**Computed elastic constant C44, density and elastic constant C11 of selected elemental crystals**

Table contents: elastic constant C44, density and elastic constant C11 of 7 elemental crystals, from WC calculations performed with SIESTA.

| crystal | C44 (GPa) | density (g/cm³) | C11 (GPa) |
|---|---|---|---|
| Mg (I4/mmm) | 35.2 | 1.795 | 28 |
| Ge (diamond) | 55.9 | 5.131 | 113 |
| Se (P3_221) | 45.0 | 5.374 | 52 |
| As (Pm-3m) | 25.3 | 6.118 | 195 |
| In (fcc) | 6.7 | 7.327 | 41 |
| Fe (bcc) | 112.3 | 8.420 | 305 |
| Fe (fcc) | 238.9 | 9.274 | 354 |

A higher elastic constant C11 is mostly accompanied by a higher density. Compared with In, Ge has a higher elastic constant C11 (113 GPa against 41 GPa), while its density is lower (5.131 g/cm³ against 7.327 g/cm³). Fe (fcc) has the highest density in the table (9.274 g/cm³), and Mg has the lowest density (1.795 g/cm³).